The table below lists the defect formation energy and outward shift of the neighbours of 15 point defects in crystals that contain tin. I calculated all values with PET-OMat-S in UPET.

| crystal | crystal structure | defect | defect formation energy (eV) | mean outward shift of neighbours (Å) |
|---|---|---|---|---|
| Si4GeSnC4 | P3m1 | C vacancy (site 1 of 4), cell of 29 atoms | -1.1 | -0.253 |
| Sn2SeS3 | Imm2 | Se vacancy, cell of 23 atoms | 1.2 | 0.106 |
| Nb2SnC | P6_3/mmc | Sn vacancy, cell of 31 atoms | 1.6 | -0.009 |
| ZrSnSe2S2 | – | S vacancy, sheet, cell of 35 atoms | 0.8 | 0.460 |
| SiSn5 | P-3m1 | Si-on-Sn antisite (site 2 of 5), cell of 36 atoms | -0.2 | -0.176 |
| Zn2GeSnN4 | Pc | N vacancy (site 1 of 4), cell of 31 atoms | 1.6 | 0.025 |
| MgZnSn2O6 | R3 | Sn vacancy (site 2 of 2), cell of 39 atoms | 9.6 | 0.255 |
| Si5Sn | P3m1 | Sn vacancy, cell of 23 atoms | 2.2 | -0.537 |
| GeSn7 | P-43m | Sn vacancy (next to 1 Ge and 3 Sn), cell of 31 atoms | 1.5 | -0.583 |
| Si3Ge4Sn | R3m | Si-on-Sn antisite, cell of 32 atoms | -0.3 | -0.164 |
| Si3Sn | C2/m | Sn vacancy, cell of 31 atoms | 1.4 | -0.439 |
| La2Ni2Sn | P4/mbm | Ni vacancy, cell of 29 atoms | 0.3 | 0.039 |
| AlSnHN2 | P-6m2 | H vacancy, cell of 29 atoms | 0.4 | 0.181 |
| Si4Ge3Sn | Cm | Sn vacancy, cell of 31 atoms | 2.5 | -0.308 |
| Si5Ge4Sn3 | P3m1 | Ge-on-Sn antisite (site 3 of 3), cell of 36 atoms | -0.3 | -0.140 |

Of all the crystals here, the S vacancy in ZrSnSe2S2 has the largest outward shift of the neighbours (0.460 Å), while the Sn vacancy in GeSn7 has the smallest (-0.583 Å). The outward shift of the neighbours and the defect formation energy do not appear to be related in any clear way here.

Each defect is neutral, and its energy is taken relative to the pure elements with which atoms are exchanged.